Computed band gaps: crystals of space group Imm2

For 13 crystals of space group Imm2, band gaps were calculated with PW91, using VASP 6.6.1. The structures used here are PBEsol relaxations. The atomic mass column is taken from the chemical formula alone.

```
crystal      mean atomic mass (u)  band gap (eV)
CoNi2Pt2                      113           0.00
Mg2Cd3Te5                     102           1.41
Sc2GeTe2Se2                    82           0.28
Nb2SeC                         69           0.00
Mg2Zn3Te5                      88           1.66
Cu2GeSe3                       73           0.00
CoNiRuGe6                      73           0.00
Si2Ge7Sn                       68           0.18
Ge7Sn3                         86           0.00
Mg2Hg3Te5                     129           0.42
CaHfAl2O6                      37           4.16
Si3Ge7                         59           0.47
Al2NiCu                        44           0.00
```

Sorting by the mean atomic mass leaves the band gap without a clear pattern. In the series Mg2Zn3Te5 1.66 eV, Mg2Cd3Te5 1.41 eV, Mg2Hg3Te5 0.42 eV, one element moves down its group and the band gap falls at each step.